The table below holds the change in volume per atom, density of states near the Fermi level and distance to the site's neighbours for 11 point defects in crystals that contain hafnium. All values are computed with r2SCAN in VASP.

\begin{tabular}{lrrrrr}
\hline
crystal & crystal structure & defect & change in volume (\%) & DOS within 0.4 eV of the Fermi level (states/eV per atom) & mean distance to neighbours (Å) \\
\hline
Hf2Ti3N5 & Immm & 10\% Se & 7.31 & 0.4 & 2.48 \\
HfMoN2 & P-6m2 & Na-doped, cell of 36 atoms & -0.59 & 0.3 & 2.36 \\
Hf4C3N & R-3m & S-doped, cell of 32 atoms & 2.12 & 0.2 & 2.45 \\
HfTi2C3 & P-3m1 & 25\% W & -0.08 & 0.2 & 2.19 \\
HfNbAlC & P-3m1 & 25\% Sc & 0.68 & 0.4 & 2.28 \\
Hf6CN3 & Pm & 8.33\% Zr & 0.46 & 0.4 & 2.32 \\
HfB2 & P6/mmm & 25\% Pb & 8.03 & 0.1 & 2.64 \\
Hf2Ti4C3N3 & Cm & 25\% Fe & -2.38 & 0.3 & 2.16 \\
HfNb3C4 & R-3m & Zr-doped, cell of 32 atoms & 0.31 & 0.3 & 2.31 \\
HfC & rock salt & F-doped, cell of 32 atoms & 0.44 & 0.2 & 2.45 \\
HfTiC2 & R-3m & 25\% Nb & -1.46 & 0.2 & 2.24 \\
\hline
\end{tabular}

The change in volume per atom ranges from −2.38 % for Hf2Ti4C3N3 with 25% Fe up to 8.03 % for HfB2 with 25% Pb. On the whole, a larger distance to the site's neighbours goes with a larger change in volume per atom in this table. Na-doped HfMoN2 has a larger distance to the site's neighbours than HfNbAlC with 25% Sc (2.36 Å against 2.28 Å), yet its change in volume per atom is smaller (−0.59 % against 0.68 %). The mean change in volume per atom comes to 0.01 % over the 8 crystals that contain carbon, and to 4.92 % over all others.